Listed here are 11 point defects in crystals that contain sulfur together with their outward shift of the neighbours and defect formation energy. The values were computed with PBE+D3(BJ) in VASP.

\begin{tabular}{lrrrr}
\hline
crystal & crystal structure & defect & mean outward shift of neighbours (Å) & defect formation energy (eV) \\
\hline
HfSnTe3S & Pm & S-on-Sn antisite, cell of 24 atoms & -0.14 & 1.002 \\
Sn2TeS3 & P3m1 & Sn-on-S antisite (site 2 of 3), cell of 24 atoms & -0.03 & 1.034 \\
WMo3Se5S3 & P3m1 & S vacancy (site 3 of 3), cell of 35 atoms & 0.01 & 3.454 \\
Ta3NbS8 & C2/m & Nb-on-Ta antisite (site 1 of 2), cell of 24 atoms & 0.01 & 0.025 \\
Ga4TeSeS2 & P3m1 & Ga vacancy (site 2 of 4), cell of 31 atoms & 0.03 & 2.675 \\
Hf2TiSe3S3 & P3m1 & S vacancy (site 2 of 3), cell of 35 atoms & 0.03 & 4.194 \\
WMoSeS3 & P3m1 & Mo vacancy (next to 6 S), cell of 35 atoms & 0.06 & 6.902 \\
ZrSn2S6 & C2/m & S vacancy (next to 2 Sn and 1 Zr), cell of 26 atoms & 0.09 & 1.898 \\
Pt3Se4S2 & P-3m1 & Se-on-Pt antisite (next to 3 S and 3 Se), cell of 36 atoms & 0.13 & 1.679 \\
TaSnS4 & P-3m1 & Sn-on-S antisite (next to 3 Ta), cell of 24 atoms & 0.14 & 2.485 \\
Ti3SnS8 & P-3m1 & Sn-on-S antisite (next to 3 Ti), cell of 36 atoms & 0.39 & 0.590 \\
\hline
\end{tabular}

Among these crystals the defect formation energy is highest for the Mo vacancy in WMoSeS3 (6.902 eV) and lowest for the Nb-on-Ta antisite in Ta3NbS8 (0.025 eV). In this table the defect formation energy and the outward shift of the neighbours show no clear relation. The defects considered carry no charge, and the pure elements serve as the reference for added or removed atoms.